Below are the mean nearest-neighbour distance and net spin moment per atom of 10 crystals of space group Imma. Every value was computed with r2SCAN using VASP 6.6.1.

| crystal | mean nearest-neighbour distance (Å) | net moment per atom (μB) |
|---|---|---|
| InCuSnO4 | 2.06 | 0.04 |
| CrCu2O4 | 1.92 | 0.29 |
| SrRuO3 | 2.09 | 0.40 |
| CrFe2O4 | 1.95 | 0.41 |
| TiCrCuS4 | 2.30 | 0.43 |
| TiCrAgS4 | 2.43 | 0.43 |
| AlCo2O4 | 1.92 | 0.71 |
| NbCoCu | 2.53 | 0.73 |
| ZrFeCo | 2.59 | 0.92 |
| ScFeCo | 2.58 | 1.02 |

On the whole, crystals with a larger mean nearest-neighbour distance also have a larger net spin moment per atom, though the trend is not strict. One exception is SrRuO3 against AlCo2O4: SrRuO3 has the larger mean nearest-neighbour distance (2.09 Å against 1.92 Å), yet its net spin moment per atom is smaller, at 0.40 μB compared with 0.71 μB. Of all the entries, ScFeCo comes out with the largest net spin moment per atom (1.02 μB) and InCuSnO4 with the smallest net spin moment per atom (0.04 μB). Averaged over the 4 entries that contain cobalt, the net spin moment per atom comes to 0.84 μB, against 0.33 μB for the remaining crystals. Bear in mind that such calculations cannot tell us whether each of these crystals can be made, and some exist only on paper.